In this exercise we look at 17 point defects in crystals that contain phosphorus. Their maximum shift of a host atom and outward shift of the neighbours were calculated with PET-OMAD-S, using UPET, and are listed in the table.

```
crystal     crystal structure                                                                                                  defect  max. shift of a host atom (Å)  mean outward shift of neighbours (Å)
Al3Ga3PN5                P3m1                                                              Ga vacancy (site 1 of 3), cell of 35 atoms                            0.5                                  0.42
Al6PN5                   P3m1                                                         P-on-N antisite (site 1 of 5), cell of 36 atoms                            0.7                                  0.33
Ga4InAs2P3                R3m                                                       In-on-Ga antisite (site 2 of 4), cell of 30 atoms                            0.1                                  0.13
LaRu2P2                I4/mmm                                                                      P-on-Ru antisite, cell of 25 atoms                            0.6                                  0.11
Al4Ga2As5P               P3m1                                                       As-on-Ga antisite (site 1 of 2), cell of 36 atoms                            0.1                                  0.10
Nb4BP2C                 P-3m1                                                                             C vacancy, cell of 31 atoms                            0.1                                  0.06
In4P3N                  P-43m                                                                             N vacancy, cell of 31 atoms                            0.1                                  0.06
Ni2P                    P-62m                                                       P-on-Ni antisite (11-fold site), cell of 27 atoms                            0.3                                  0.03
ZrCuSiP                P4/nmm                                                                            Zr vacancy, cell of 31 atoms                            0.1                                 -0.03
Na2Re2AsP                P4mm  Na vacancy (next to 1 As, 4 Na, 4 P and 4 Re), +3% biaxial strain in the (001) plane, cell of 23 atoms                            0.1                                 -0.03
TaNb3P4                    Cm                                                              Nb vacancy (site 1 of 3), cell of 23 atoms                            0.1                                 -0.04
GaInAsP                   R3m                                                                      P-on-Ga antisite, cell of 28 atoms                            0.1                                 -0.06
In4As3P                  Cmm2                                                                             P vacancy, cell of 31 atoms                            0.4                                 -0.21
In2AsP                  P-4m2                                                                             P vacancy, cell of 31 atoms                            0.2                                 -0.24
AlInSbP                   R3m                                                                            Sb vacancy, cell of 27 atoms                            0.6                                 -0.27
Ga3SbAsP                 P3m1                                                                            Sb vacancy, cell of 23 atoms                            0.6                                 -0.32
In7As2P5                   C2                                                              In vacancy (site 2 of 4), cell of 27 atoms                            0.6                                 -0.39
```

No clear connection between maximum shift of a host atom and outward shift of the neighbours appears among the crystals listed. At the top of the range of outward shift of the neighbours is the Ga vacancy in Al3Ga3PN5 with 0.42 Å. At the bottom is the In vacancy in In7As2P5 with -0.39 Å.